Here we look at 12 crystals that contain titanium. For each one, the table gives the mean nearest-neighbour distance, formation energy and density of states near the Fermi level as calculated with WC using Quantum ESPRESSO 7.5.

```
crystal       structure  mean nearest-neighbour distance (Å)  formation energy (eV/atom)  DOS within 0.2 eV of the Fermi level (states/eV per atom)
TiNbAl2Ru4       P4/mmm                                 2.63                      -0.701                                                        0.6
HfTiCN           P4/mmm                                 2.20                      -1.481                                                        0.3
TiAlSb2           P-4m2                                 2.68                       0.127                                                        0.9
Ti3Ir             Pm-3n                                 2.55                      -0.590                                                        1.4
Ti2WSi6            C222                                 2.54                      -0.578                                                        0.3
TiMoSi4          P4/mmm                                 2.62                      -0.519                                                        0.3
ScTiSi           P4/nmm                                 2.71                      -0.731                                                        0.9
ZrTiSi           P4/nmm                                 2.69                      -0.822                                                        0.9
TiN         zinc blende                                 1.97                      -1.575                                                        0.4
TiN           rock salt                                 2.11                      -1.946                                                        0.4
Ti2Ta2CN           P3m1                                 2.13                      -0.961                                                        0.7
ZrTiN2            P-6m2                                 2.18                      -1.813                                                        0.3
```

One trend stands out: when the formation energy is higher, the mean nearest-neighbour distance is in most cases larger too. Exceptions do occur, such as Ti2WSi6 compared with ZrTiSi. With -0.578 eV/atom against -0.822 eV/atom, Ti2WSi6 has the higher formation energy, but its mean nearest-neighbour distance (2.54 Å) is smaller than that of ZrTiSi (2.69 Å). The largest mean nearest-neighbour distance belongs to ScTiSi, at 2.71 Å. At the other end sits TiN (zinc blende), whose mean nearest-neighbour distance of 1.97 Å is the smallest in the table.

One caution: a calculation like this cannot show that all of these crystals can be made, and some of them exist only on paper.